### Films that contain oxygen: minimum direct gap, ionisation energy, electron affinity and mean nearest-neighbour distance

Values of minimum direct gap, ionisation energy, electron affinity and mean nearest-neighbour distance are given for 16 films that contain oxygen. All were obtained from PBE calculations performed with the unnamed code.

```json
[
  {"crystal": "YTaO4(010)", "crystal structure": "P2/c", "film": "5.5 Å", "minimum direct gap (eV)": 4.7, "ionisation energy (eV)": 7.6, "electron affinity (eV)": 2.90, "mean nearest-neighbour distance (Å)": 1.950},
  {"crystal": "LaClO(101)", "crystal structure": "P4/nmm", "film": "14.2 Å", "minimum direct gap (eV)": 4.0, "ionisation energy (eV)": 6.5, "electron affinity (eV)": 2.49, "mean nearest-neighbour distance (Å)": 2.573},
  {"crystal": "ZrO2(100)", "crystal structure": "Pca2_1", "film": "13.3 Å", "minimum direct gap (eV)": 3.6, "ionisation energy (eV)": 7.2, "electron affinity (eV)": 3.55, "mean nearest-neighbour distance (Å)": 2.028},
  {"crystal": "Y2ScAlO6(11-20)", "crystal structure": "P-6m2", "film": "3.5 Å", "minimum direct gap (eV)": 3.6, "ionisation energy (eV)": 5.9, "electron affinity (eV)": 2.36, "mean nearest-neighbour distance (Å)": 1.959},
  {"crystal": "Al2O3(11-20)", "crystal structure": "R-3c", "film": "4.8 Å", "minimum direct gap (eV)": 2.9, "ionisation energy (eV)": 6.7, "electron affinity (eV)": 3.74, "mean nearest-neighbour distance (Å)": 1.816},
  {"crystal": "RbBiO2(001)", "crystal structure": "C2/c", "film": "5.0 Å", "minimum direct gap (eV)": 2.4, "ionisation energy (eV)": 4.4, "electron affinity (eV)": 2.00, "mean nearest-neighbour distance (Å)": 2.243},
  {"crystal": "MgTiO3(0001)", "crystal structure": "R-3", "film": "9.4 Å", "minimum direct gap (eV)": 2.3, "ionisation energy (eV)": 4.3, "electron affinity (eV)": 2.02, "mean nearest-neighbour distance (Å)": 1.862},
  {"crystal": "MgO(110)", "crystal structure": "rock salt", "film": "11.9 Å", "minimum direct gap (eV)": 2.1, "ionisation energy (eV)": 4.7, "electron affinity (eV)": 2.57, "mean nearest-neighbour distance (Å)": 2.067},
  {"crystal": "MgSnO3(11-20)", "crystal structure": "R-3", "film": "5.3 Å", "minimum direct gap (eV)": 2.1, "ionisation energy (eV)": 6.8, "electron affinity (eV)": 4.81, "mean nearest-neighbour distance (Å)": 2.015},
  {"crystal": "TaVO5(010)", "crystal structure": "P2_1/m", "film": "3.7 Å", "minimum direct gap (eV)": 2.0, "ionisation energy (eV)": 7.0, "electron affinity (eV)": 5.00, "mean nearest-neighbour distance (Å)": 1.759},
  {"crystal": "MgZn2O3(11-20)", "crystal structure": "P3m1", "film": "4.9 Å", "minimum direct gap (eV)": 2.0, "ionisation energy (eV)": 5.7, "electron affinity (eV)": 3.73, "mean nearest-neighbour distance (Å)": 1.905},
  {"crystal": "PbSbClO2(100)", "crystal structure": "Cmcm", "film": "11.4 Å", "minimum direct gap (eV)": 1.9, "ionisation energy (eV)": 6.1, "electron affinity (eV)": 4.25, "mean nearest-neighbour distance (Å)": 2.311},
  {"crystal": "ScAl2InO6(010)", "crystal structure": "P2_1/c", "film": "10.3 Å", "minimum direct gap (eV)": 1.7, "ionisation energy (eV)": 6.1, "electron affinity (eV)": 4.34, "mean nearest-neighbour distance (Å)": 1.853},
  {"crystal": "Mg2ZnO3(001)", "crystal structure": "Immm", "film": "18.2 Å", "minimum direct gap (eV)": 1.5, "ionisation energy (eV)": 4.4, "electron affinity (eV)": 2.90, "mean nearest-neighbour distance (Å)": 2.088},
  {"crystal": "MgZnCd2S2O2(110)", "crystal structure": "Amm2", "film": "5.2 Å", "minimum direct gap (eV)": 1.3, "ionisation energy (eV)": 5.4, "electron affinity (eV)": 4.12, "mean nearest-neighbour distance (Å)": 2.088},
  {"crystal": "In2O3(100)", "crystal structure": "C2/m", "film": "6.4 Å", "minimum direct gap (eV)": 1.1, "ionisation energy (eV)": 6.5, "electron affinity (eV)": 5.43, "mean nearest-neighbour distance (Å)": 2.092}
]
```

LaClO(101) has the largest mean nearest-neighbour distance in the table, 2.573 Å. The smallest value, 1.759 Å, belongs to TaVO5(010). No clear relation between the mean nearest-neighbour distance and the ionisation energy is apparent in the table. MgO(110) and In2O3(100) differ little in mean nearest-neighbour distance, 2.067 Å compared with 2.092 Å, but considerably in ionisation energy, 4.7 eV compared with 6.5 eV.